**Crystals that contain arsenic: calculated Debye temperature, elastic constant C33 and minimum optical phonon frequency**

The values in the table below are the Debye temperature, elastic constant C33 and minimum optical phonon frequency of 17 crystals that contain arsenic, calculated with PBEsol using the unnamed plane-wave code.

```
crystal	structure	elastic Debye temperature (K)	C33 (GPa)	min. optical phonon at Γ (cm⁻¹)
Ba8As4H2O	I4/mmm	209	83.0	-148.66
In6AsPN4	P3m1	304	169.9	28.92
AlIn5As3N3	P3m1	283	160.2	26.61
WSiAs	P4/nmm	383	313.0	115.04
ZnAl4As4Se	R3m	356	135.2	44.86
Ga6AsPN4	P3m1	468	259.5	43.78
LiGa3As2Se2	P-4m2	272	67.6	53.18
Al2CuAsTe2	I-4m2	275	87.5	53.86
BaCd2As2	P-3m1	236	85.7	55.27
Ni5GeAs	P4/mmm	402	240.9	142.98
RbPb2AsBr2	P-6m2	153	58.0	39.63
Li4AsH	I4_1/a	323	71.8	70.33
CeNiAs	P6_3/mmc	322	158.2	34.35
Sr2NiCuAs2	P-6m2	318	98.4	77.07
Hf2AsP	P6_3/mmc	358	253.1	82.96
Ga3AsPN	P3m1	375	197.0	58.06
In6Sb3As2P	P3m1	218	93.0	23.68
```

The elastic constant C33 follows the Debye temperature fairly well, in the sense that crystals whose Debye temperature is higher mostly have a higher elastic constant C33 too. Not every pair fits, though. Li4AsH has a Debye temperature of 323 K and AlIn5As3N3 one of 283 K, so Li4AsH is the one with the higher Debye temperature, and still its elastic constant C33 of 71.8 GPa is lower than the 160.2 GPa of AlIn5As3N3. I also found ZnAl4As4Se and In6AsPN4 running the other way. The Debye temperature of ZnAl4As4Se is higher than that of In6AsPN4, 356 K versus 304 K, and yet the elastic constant C33 of ZnAl4As4Se is lower, at 135.2 GPa versus 169.9 GPa. Of all the crystals in the table, WSiAs has the highest elastic constant C33, at 313.0 GPa, while RbPb2AsBr2 has the lowest, at 58.0 GPa. In the phonon table, any negative frequency should be read as an imaginary one. Where one appears, the structure is not stable in this form.